The density, band gap and volume per atom of 10 crystals of space group P4/mmm were calculated with SCAN, using GPAW, and are collected in the table.

```
crystal  density (g/cm³)  band gap (eV)  volume per atom (Å³)
TaNbCo6             11.3          0.000                  11.6
TiRh                 8.5          0.000                  14.6
CaPb                 7.0          0.000                  29.3
GaAs                 6.2          0.000                  19.4
GeSnTe2              6.4          0.000                  28.9
GaAlN2               5.8          1.614                   8.9
MgZnO2               5.3          2.271                   9.5
Ca2SeS               3.2          2.662                  24.6
Cs2HBr               4.2          3.502                  34.5
Cs2IBr               4.4          4.429                  44.1
```

In most cases, the band gap is smaller where the density is higher. Cs2IBr and Ca2SeS run counter to this trend. The density is 4.4 g/cm³ for Cs2IBr and 3.2 g/cm³ for Ca2SeS, whereas the band gap is 4.429 eV and 2.662 eV, so that the band gap of Cs2IBr is larger despite its higher density. With 11.3 g/cm³, TaNbCo6 shows the highest density of the crystals listed, whereas Ca2SeS shows the lowest density, 3.2 g/cm³.